Substitution energy and maximum gap near the Fermi level for lithium-doped crystals

For 7 lithium-doped crystals I ran PBE calculations in GPAW. The table gives the resulting substitution energy and maximum gap near the Fermi level.

| crystal | crystal structure | defect | substitution energy (eV) | max. gap near the Fermi level (eV) |
|---|---|---|---|---|
| Al2CdTe4 | I-4 | Li-doped, cell of 35 atoms | 0.0 | 1.8 |
| Zn2CdS3 | R3 | Li-doped, cell of 24 atoms | 0.5 | 1.6 |
| ZnSe | zinc blende | Li-doped, cell of 32 atoms | 0.1 | 1.3 |
| Zn4TeSe3 | P-43m | Li-doped, cell of 32 atoms | 0.0 | 1.1 |
| ZnCd2Te3 | P3m1 | Li-doped, cell of 24 atoms | -0.1 | 0.9 |
| ZnCdTe2 | P3m1 | Li-doped, cell of 36 atoms | -0.2 | 0.8 |
| Ge3TeSeS | Cm | Li-doped, −1.5% biaxial strain in the (11-20) plane, cell of 24 atoms | -1.4 | 0.5 |

Li-doped Zn2CdS3 has the highest substitution energy in the table, 0.5 eV. Li-doped Ge3TeSeS has the lowest, -1.4 eV. The substitution energy and the maximum gap near the Fermi level tend to rise together in this table. Li-doped ZnSe and Li-doped Al2CdTe4 go against this. Li-doped ZnSe has the higher substitution energy (0.1 eV against 0.0 eV), yet its maximum gap near the Fermi level is smaller: 1.3 eV against 1.8 eV.

I treat the defects as neutral and take the pure elements as the source and sink of atoms.